**Transverse speed of sound, elastic constant C13, volume per atom and density of crystals that contain tin**

Each row is one of 8 crystals that contain tin. The columns give transverse speed of sound, elastic constant C13, volume per atom and density. Every value was calculated with MACE-MPA-0+D3(BJ), using MACE 0.3.16.

\begin{tabular}{lrrrrr}
\hline
crystal & structure & transverse speed of sound (km/s) & C13 (GPa) & volume per atom (Å³) & density (g/cm³) \\
\hline
SiGeSn2O8 & I-4 & 3.046 & 145.1 & 10.2 & 6.309 \\
BaTi2SnO6 & P4/mmm & 3.817 & 123.1 & 12.5 & 5.949 \\
Sn3N4 & P6\_3/m & 2.490 & 103.9 & 16.8 & 5.825 \\
Ti2SnPbO6 & P4/mmm & 3.626 & 131.1 & 12.2 & 7.052 \\
Sn2TeS3 & R-3m & 2.041 & 27.1 & 25.0 & 5.112 \\
SnO2 & rutile & 3.556 & 137.5 & 12.3 & 6.766 \\
Zr2GeSnO8 & I-42m & 3.427 & 133.1 & 11.1 & 6.261 \\
HfAl2SnO6 & P4/mmm & 4.056 & 126.3 & 10.2 & 7.310 \\
\hline
\end{tabular}

At the top of the elastic constant C13 range is SiGeSn2O8, with 145.1 GPa. At the bottom is Sn2TeS3, with 27.1 GPa. The trend is negative. A larger volume per atom usually comes with a lower elastic constant C13. Not every pair fits. For SnO2, the volume per atom is 12.3 Å³, larger than the 10.2 Å³ of HfAl2SnO6. Its elastic constant C13 of 137.5 GPa is higher than the 126.3 GPa of HfAl2SnO6.